**Results for crystals of space group I4/mmm: volume per atom and c-axis Drude plasma energy**

This table holds calculated volume per atom and c-axis Drude plasma energy for 11 crystals of space group I4/mmm. The calculations used r2SCAN and were run in the unnamed plane-wave code.

| crystal | volume per atom (Å³) | c-axis Drude plasma energy (eV) |
|---|---|---|
| TiIn2 | 21.1 | 2.849 |
| LiCd2P2 | 21.0 | 6.799 |
| ZrTiGe | 18.3 | 3.209 |
| Ti2Ta3 | 17.6 | 5.172 |
| CaPd2Si2 | 17.4 | 5.596 |
| TiAl2Mo | 15.4 | 5.984 |
| TiPd2 | 15.2 | 3.208 |
| Pd2Mo | 15.1 | 3.431 |
| TiIr3 | 14.4 | 5.103 |
| Ru2Mo | 14.3 | 6.843 |
| Zr2TiN3 | 11.3 | 4.411 |

At the top of the volume per atom range is TiIn2 with 21.1 Å³, and at the bottom is Zr2TiN3 with 11.3 Å³. In this table, the c-axis Drude plasma energy and the volume per atom show no clear relation. Although LiCd2P2 and Ru2Mo match closely in c-axis Drude plasma energy (6.799 eV against 6.843 eV), their volume per atom is clearly different (21.0 Å³ against 14.3 Å³).